Calculated densities of states near the Fermi level of crystals that contain oxygen

Using SIESTA with PW91, we calculated the densities of states near the Fermi level of 12 crystals that contain oxygen. Here are the numbers. The geometries come from an earlier relaxation with PBE. The mean atomic mass needs no calculation of this kind, since the formula fixes it.

```
crystal             mean atomic mass (u)  DOS within 0.2 eV of the Fermi level (states/eV per atom)
LuBiO3 (I4/mcm)                    86.39                                                      0.139
BaSrHfNbO6 (F-43m)                 59.23                                                      0.224
LaPb2BiO6 (P4/mmm)                 85.83                                                      0.248
MnFeSb2O6 (R3)                     45.03                                                      0.258
ZrNbPb2O6 (I4mm)                   69.45                                                      0.374
ScTiO3 (R-3c)                      28.16                                                      0.423
HfTi2PbO6 (R32)                    57.74                                                      0.427
InCuO2 (P3m1)                      52.59                                                      0.442
GaCuO2 (P3m1)                      41.32                                                      0.446
La2CoO4 (I4/mmm)                   57.25                                                      0.469
NbO2 (rutile)                      41.63                                                      0.519
TiVO4 (I-4m2)                      27.13                                                      0.527
```

Looking at the density of states near the Fermi level, TiVO4 comes out on top with 0.527 states/eV per atom, and LuBiO3 comes last with 0.139 states/eV per atom. As a rule of thumb for this table, the higher the density of states near the Fermi level, the lower the mean atomic mass, although the trend is not strict. The trend does not hold for La2CoO4 and ScTiO3. The density of states near the Fermi level is 0.469 states/eV per atom for La2CoO4 and 0.423 states/eV per atom for ScTiO3, while the mean atomic mass is 57.25 u for La2CoO4, which is higher than the 28.16 u of ScTiO3. ScTiO3 and HfTi2PbO6 have nearly the same density of states near the Fermi level (0.423 states/eV per atom and 0.427 states/eV per atom), but clearly different mean atomic masses: 28.16 u for ScTiO3 and 57.74 u for HfTi2PbO6. Among the 3 crystals that contain titanium, the mean density of states near the Fermi level comes to 0.459 states/eV per atom. The other crystals reach a mean of 0.347 states/eV per atom.